### Computed gap between filled and empty levels and maximum atomic spin moment for point defects in crystals that contain germanium

For 6 point defects in crystals that contain germanium, the gap between filled and empty levels and maximum atomic spin moment were calculated with PBE. The calculations were performed with GPAW, and the results are collected in the table.

```
crystal    crystal structure                                       defect  gap between filled and empty levels (eV)  max. spin moment of an atom (μB)
Ti3GeO8                 P2/m    O vacancy (site 4 of 4), cell of 47 atoms                                      0.05                             0.228
GeSe                       –            As-doped, sheet, cell of 32 atoms                                      0.39                             0.182
GeSe2                  I-42d                   Cl-doped, cell of 24 atoms                                      0.15                             0.076
SiGe11                    Cm  Ge vacancy (site 2 of 11), cell of 23 atoms                                      0.00                             0.009
Si5Ge8Sn3                 Cm   Sn vacancy (site 2 of 3), cell of 31 atoms                                      0.00                             0.009
Si3Ge5                  P3m1   Si vacancy (site 2 of 3), cell of 31 atoms                                      0.00                             0.000
```

The maximum atomic spin moments and gaps between filled and empty levels in the table are broadly correlated: crystals with a larger maximum atomic spin moment mostly show a larger gap between filled and empty levels. One deviation from the trend is found when the O vacancy in Ti3GeO8 is compared with As-doped GeSe: with a larger maximum atomic spin moment (0.228 μB against 0.182 μB), the O vacancy in Ti3GeO8 nevertheless has a gap between filled and empty levels that is smaller (0.05 eV against 0.39 eV).